**Calculated electron affinity, net spin moment per atom, ionisation energy and surface energy of films that contain iron**

The table lists the electron affinity, net spin moment per atom, ionisation energy and surface energy of 8 films that contain iron, calculated with PBEsol in VASP.

```
crystal         crystal structure   film  electron affinity (eV)  net moment per atom (μB)  ionisation energy (eV)  surface energy (J/m²)
La2FeS2O2(010)               C2/m  3.9 Å                   2.840                     0.571                    3.10                  0.850
CaFeSO(11-20)              P6_3mc  5.6 Å                   3.912                     1.000                    4.09                  0.566
RbFeS2(001)                  C2/c  4.8 Å                   4.398                     0.724                    4.47                  0.569
Sr2FeClO3(100)             P4/nmm  3.9 Å                   3.947                     0.714                    4.51                  0.691
Li2FeCoO4(010)               C2/m  5.6 Å                   4.625                     0.625                    4.74                  1.670
BaFe2Se3(001)                Pnma  4.5 Å                   4.571                     1.330                    4.75                  0.600
Cs2NaFeF6(110)              Fm-3m  9.2 Å                   4.980                     0.500                    5.81                  0.371
TaFeO4(001)                P2_1/c  5.1 Å                   5.804                     0.832                    6.01                  1.049
```

The highest ionisation energy in the table belongs to TaFeO4(001) (6.01 eV), the lowest ionisation energy to La2FeS2O2(010) (3.10 eV). Crystals with a higher ionisation energy tend to have a larger electron affinity as well. Sr2FeClO3(100) runs against this trend: its ionisation energy is higher than that of RbFeS2(001) (4.51 eV against 4.47 eV), yet its electron affinity is smaller (3.947 eV against 4.398 eV). The 3 crystals that contain sulfur have a mean ionisation energy of 3.89 eV, the others one of 5.16 eV.